Calculations with r2SCAN in VASP were carried out for 10 crystals that contain zinc, and the resulting band gap, mean nearest-neighbour distance and density are tabulated below. Unlike the other values, the mean atomic mass is obtained from the formula alone.

| crystal | band gap (eV) | mean atomic mass (u) | mean nearest-neighbour distance (Å) | density (g/cm³) |
|---|---|---|---|---|
| ZnCdTe2 (R-3m) | 0.000 | 108 | 2.9213 | 7.0 |
| La2Zn3Pt3 (Amm2) | 0.000 | 132 | 2.7199 | 10.9 |
| ZnPb2Te2Se (I4/mmm) | 0.191 | 136 | 2.6943 | 7.2 |
| TiZn2Pt (Heusler) | 0.000 | 93 | 2.6510 | 10.8 |
| Mg2ZnCdS4 (P4/mmm) | 0.000 | 44 | 2.6246 | 4.1 |
| CaZnCu4 (Cmmm) | 0.000 | 60 | 2.5751 | 6.5 |
| ScZn2Se3F (P-6m2) | 1.348 | 62 | 2.5074 | 5.8 |
| Ca3ZnO4 (Imm2) | 2.723 | 31 | 2.1686 | 3.4 |
| Mg3ZnO4 (Pm-3m) | 3.037 | 25 | 2.1095 | 4.5 |
| Zn2CuO3 (P3m1) | 0.000 | 40 | 1.9520 | 5.7 |

ZnCdTe2 has the largest mean nearest-neighbour distance of the table, 2.9213 Å, and Zn2CuO3 the smallest, 1.9520 Å. Crystals with a higher mean atomic mass tend to have a larger mean nearest-neighbour distance as well. An exception is ZnPb2Te2Se: its mean atomic mass is higher than that of ZnCdTe2 (136 u against 108 u), yet its mean nearest-neighbour distance is smaller (2.6943 Å against 2.9213 Å).